Maximum atomic spin moments of crystals of three elements

Calculated maximum atomic spin moments of 14 crystals of three elements. Method PBEsol, program Quantum ESPRESSO 7.5. Prior structure relaxation: PBE. The mean atomic mass is not a calculated result. It follows from the formula.

| crystal | structure | mean atomic mass (u) | max. spin moment of an atom (μB) |
|---|---|---|---|
| LaTiO3 | P-3m1 | 47.0 | 0.097 |
| TaVS5 | Pm | 56.0 | 0.208 |
| CdCu5O6 | P3m1 | 43.8 | 0.391 |
| Mn3AsC | Pm-3m | 50.3 | 0.937 |
| RuPbO4 | Cmmm | 62.0 | 0.967 |
| MgV2O4 | Cmcm | 27.2 | 1.207 |
| NaCoO2 | Pmmn | 28.5 | 1.520 |
| CoNiCu2 | P3m1 | 61.2 | 1.769 |
| CoNiCu2 | P2/m | 61.2 | 1.787 |
| SrCr2As2 | I4/mmm | 68.3 | 2.329 |
| Fe5CuSe6 | R-3 | 68.0 | 2.634 |
| MnGeSe3 | R3c | 72.9 | 3.057 |
| FeAsO4 | Cmcm | 32.5 | 3.698 |
| MnGeO3 | R3c | 35.1 | 3.966 |

MnGeO3 has the largest maximum atomic spin moment (3.966 μB), and LaTiO3 has the smallest maximum atomic spin moment (0.097 μB). Mean atomic mass and maximum atomic spin moment show no clear relation in this table. Averaged over the 3 crystals that contain manganese, maximum atomic spin moment is 2.653 μB. The remaining crystals average 1.510 μB.